Listed below are 6 films with (001) faces with their mean nearest-neighbour distance, electron affinity, ionisation energy and band gap, as obtained from PBEsol calculations in VASP.

\begin{tabular}{lrrrrrr}
\hline
crystal & crystal structure & film & mean nearest-neighbour distance (Å) & electron affinity (eV) & ionisation energy (eV) & band gap (eV) \\
\hline
AlN(001) & rock salt & 4.0 Å & 2.024 & 1.976 & 5.02 & 3.041 \\
ZrHfO4(001) & P2\_1 & 5.2 Å & 1.976 & 1.604 & 4.59 & 2.984 \\
SiO2(001) & C2/c & 13.7 Å & 1.594 & 4.775 & 6.76 & 1.984 \\
GeSnO4(001) & I4\_1/a & 5.4 Å & 1.837 & 6.386 & 7.78 & 1.396 \\
PbTe(001) & rock salt & 9.6 Å & 3.134 & 3.774 & 4.55 & 0.777 \\
MgNb2O5(001) & Cmcm & 9.8 Å & 1.923 & 4.216 & 4.70 & 0.483 \\
\hline
\end{tabular}

Where the mean nearest-neighbour distance is larger, the ionisation energy is mostly lower. The tendency does not hold in every case. Compare AlN(001) and ZrHfO4(001): the former has the larger mean nearest-neighbour distance (2.024 Å against 1.976 Å), but its ionisation energy is higher (5.02 eV against 4.59 eV). The highest ionisation energy in the table belongs to GeSnO4(001) (7.78 eV), the lowest ionisation energy to PbTe(001) (4.55 eV).